Here you will find 13 crystals of four elements, each with its volume per atom and shear modulus as calculated in VASP 6.6.1 at the PBE level.

| crystal | structure | volume per atom (Å³) | shear modulus (GPa) |
|---|---|---|---|
| MgCd2HgTe4 | Amm2 | 35.94 | 12.9 |
| Zn2HgTe2Se | I-4m2 | 29.68 | 18.4 |
| ZnCd3SeS3 | P3m1 | 25.48 | 18.8 |
| AlGaIn4Sb6 | P3m1 | 34.36 | 20.6 |
| ZnBeTeSe | P3m1 | 23.17 | 32.4 |
| AlGaSbP | R3m | 25.47 | 36.9 |
| Li7AgAuN3 | R3m | 11.79 | 38.2 |
| AlGaAsP | I2_12_12_1 | 22.20 | 44.5 |
| Al6As3P2N | P31m | 19.87 | 46.4 |
| LuY2Ni3Sb3 | P3m1 | 21.14 | 57.6 |
| Ba2TiSnO6 | Amm2 | 14.18 | 79.5 |
| Ti4Co4SbAs3 | P-43m | 15.29 | 84.4 |
| YSc2AlN4 | P4/mmm | 11.85 | 134.1 |

As a rule, the volume per atom goes down as the shear modulus goes up, though not in every case. LuY2Ni3Sb3 does not fit this tendency. Its shear modulus is higher than that of Li7AgAuN3 (57.6 GPa against 38.2 GPa), yet its volume per atom is larger (21.14 Å³ against 11.79 Å³).

Measured volumes are usually a bit smaller than those from PBE, so densities from PBE are usually a bit too low.